# Maximum gap near the Fermi level, maximum shift of a host atom and defect formation energy of point defects in crystals that contain zinc from calculation

For 9 point defects in crystals that contain zinc, the maximum gap near the Fermi level, maximum shift of a host atom and defect formation energy given in the table were obtained from PBEsol calculations performed with Quantum ESPRESSO.

| crystal | crystal structure | defect | max. gap near the Fermi level (eV) | max. shift of a host atom (Å) | defect formation energy (eV) |
|---|---|---|---|---|---|
| CdZnS2 | R3m | Cd interstitial, cell of 29 atoms | 0.72 | 2.8 | 2.708 |
| Zn2SeS | P-4m2 | Se vacancy, cell of 31 atoms | 1.87 | 0.7 | 3.426 |
| ScZnInO4 | R3m | Zn vacancy, cell of 27 atoms | 1.96 | 0.3 | 5.840 |
| MgZnSi2O6 | R3 | Mg vacancy, cell of 39 atoms | 4.60 | 0.2 | 8.649 |
| ZnGeN2 | R-3m | N vacancy, cell of 27 atoms | 0.70 | 0.2 | 2.062 |
| ZnGa6SiN8 | P-42m | N vacancy (next to 3 Ga and 1 Si), cell of 31 atoms | 1.20 | 0.2 | 4.271 |
| ZnCd2Te3 | I-4m2 | Zn-on-Cd antisite, cell of 30 atoms | 0.74 | 0.2 | -0.021 |
| Mg3ZnO4 | R-3m | Zn vacancy, cell of 31 atoms | 3.61 | 0.1 | 5.457 |
| ZnAl2O4 | spinel | H interstitial, cell of 29 atoms | 1.36 | 0.0 | 2.774 |

The maximum gap near the Fermi level and the defect formation energy tend to increase together, so that crystals whose maximum gap near the Fermi level is larger mostly show a higher defect formation energy. Not all pairs follow the trend. For the Se vacancy in Zn2SeS, the maximum gap near the Fermi level is larger than for the N vacancy in ZnGa6SiN8 (1.87 eV against 1.20 eV), while the defect formation energy of the Se vacancy in Zn2SeS (3.426 eV) is lower than that of the N vacancy in ZnGa6SiN8 (4.271 eV). Of all entries, the Mg vacancy in MgZnSi2O6 shows the largest maximum gap near the Fermi level, 4.60 eV, and the N vacancy in ZnGeN2 the smallest, 0.70 eV. Averaged over the 4 crystals that contain oxygen, the maximum gap near the Fermi level is 2.88 eV, compared with 1.05 eV for the others.

Energies of the neutral defects are given relative to the pure elements, with which the atoms are exchanged.